This table covers 9 films that contain potassium. For each crystal it gives the ionisation energy and band gap. The values come from calculations with HSE06@PBE in GPAW 26.7.0. The atomic positions and cells had already been relaxed with PBEsol.

```
crystal             crystal structure                     film  ionisation energy (eV)  band gap (eV)
KYF4(11-20)                      R-3m                    4.0 Å                    9.62           8.61
KBrO4(001)                     I4_1/a                   13.0 Å                    9.00           5.20
KClO4(001)                       Pnma                    7.3 Å                    8.89           7.65
K4NaCl5(001)                     I4/m                    9.2 Å                    7.28           6.24
K4SeC4S3N4(010)                     –  13 Å, Se at the surface                    6.55           5.14
K4TeC4S3N4(010)                     –  13 Å, Te at the surface                    6.09           4.62
K2PtH4(100)                    I4/mmm                    8.5 Å                    5.91           3.84
K2MgH2F2(001)                  I4/mmm                    6.6 Å                    5.08           4.35
Rb2K3Bi5S10(11-20)                  –  10 Å, Rb at the surface                    4.57           1.87
```

- The highest ionisation energy in the table belongs to KYF4(11-20), at 9.62 eV. The lowest belongs to Rb2K3Bi5S10(11-20), at 4.57 eV.
- As a rule, a larger band gap goes with a higher ionisation energy in this table.
- Not every pair follows the trend. For KClO4(001), the band gap is 7.65 eV and the ionisation energy is 8.89 eV. For KBrO4(001), they are 5.20 eV and 9.00 eV. So KClO4(001) has the larger band gap but the lower ionisation energy.
- A similar band gap does not mean a similar ionisation energy. KBrO4(001) and K4SeC4S3N4(010) show this. Their band gaps are 5.20 eV and 5.14 eV, their ionisation energies 9.00 eV and 6.55 eV.
- Take the 3 crystals that contain sulfur. Their ionisation energies average 5.74 eV. The remaining crystals average 7.63 eV.